**Density, effective electron mass and effective hole mass of crystals that contain tellurium**

Listed below are density, effective electron mass and effective hole mass for 13 crystals that contain tellurium. None of the values is measured, since all come from r2SCAN calculations in the unnamed plane-wave code.

<table>
<tr><th>crystal</th><th>density (g/cm³)</th><th>electron mass (mₑ)</th><th>hole mass (mₑ)</th></tr>
<tr><td>Li2Al2Te3Se (C2)</td><td>3.88</td><td>0.4</td><td>0.52</td></tr>
<tr><td>Mg2ZnHgTeS3 (Cm)</td><td>4.50</td><td>0.2</td><td>0.45</td></tr>
<tr><td>Mg2ZnCdTe4 (P3m1)</td><td>4.65</td><td>0.1</td><td>0.38</td></tr>
<tr><td>Li2YSbTeSe3 (Pm)</td><td>4.92</td><td>0.3</td><td>0.34</td></tr>
<tr><td>MgZn2Te3 (Imm2)</td><td>4.92</td><td>0.1</td><td>0.30</td></tr>
<tr><td>MgZn5Te5S (P3m1)</td><td>5.08</td><td>0.2</td><td>0.33</td></tr>
<tr><td>Mg2ZnHgTe4 (I-42m)</td><td>5.22</td><td>0.1</td><td>0.29</td></tr>
<tr><td>ZnBeTe2 (Pmc2_1)</td><td>5.37</td><td>0.3</td><td>0.36</td></tr>
<tr><td>Na4Ag3AuTe2Se2 (Fmm2)</td><td>6.02</td><td>0.1</td><td>0.19</td></tr>
<tr><td>Lu4GeSnTe2 (I-4)</td><td>6.36</td><td>1.0</td><td>0.58</td></tr>
<tr><td>MnPb3Te2Se2 (Pm)</td><td>7.15</td><td>0.2</td><td>0.23</td></tr>
<tr><td>BaLiLuTeO6 (F-43m)</td><td>7.41</td><td>0.4</td><td>1.09</td></tr>
<tr><td>TlAgTe (Cmcm)</td><td>8.46</td><td>0.1</td><td>0.40</td></tr>
</table>

No systematic trend links the density to the effective hole mass in this set. Averaged over the 6 crystals that contain zinc, the density is 4.96 g/cm³. For the rest of the table the mean is 6.31 g/cm³.